# Crystals of four elements: mean nearest-neighbour distance and formation energy

Below are mean nearest-neighbour distance and formation energy for 8 crystals of four elements, as obtained from calculations with PET-OMat-S in UPET 0.3.1. The column for mean atomic mass is computed from the formula alone.

```
crystal      structure  mean nearest-neighbour distance (Å)  mean atomic mass (u)  formation energy (eV/atom)
Fe2Ni2PdPt3       Pmmm                               2.6291                   115                     −0.1812
Ce2GaSb4As        Cmmm                               3.1386                   114                     −0.5581
In4SbAs2N           Pm                               2.4640                    93                     −0.0041
BaGaCuP2         I-4m2                               2.6398                    67                     −0.5826
Al3GaSbAs3         R3m                               2.5216                    62                     −0.3437
ZrTiPdSi3         Amm2                               2.6240                    55                     −0.5455
AlCo4Si3Ge4      I-42m                               2.3686                    53                     −0.2761
LiZnBe2Al2          Pm                               2.3237                    24                      0.2101
```

The formation energy ranges from −0.5826 eV/atom for BaGaCuP2 to 0.2101 eV/atom for LiZnBe2Al2. A larger mean nearest-neighbour distance mostly goes with a lower formation energy in this table. The tendency does not hold for Fe2Ni2PdPt3 compared with Al3GaSbAs3. With mean nearest-neighbour distance values of 2.6291 Å and 2.5216 Å, their formation energies are −0.1812 eV/atom and −0.3437 eV/atom, so the formation energy of Fe2Ni2PdPt3 is higher. Fe2Ni2PdPt3 and BaGaCuP2 have nearly the same mean nearest-neighbour distance (2.6291 Å and 2.6398 Å) but clearly different formation energies (−0.1812 eV/atom and −0.5826 eV/atom).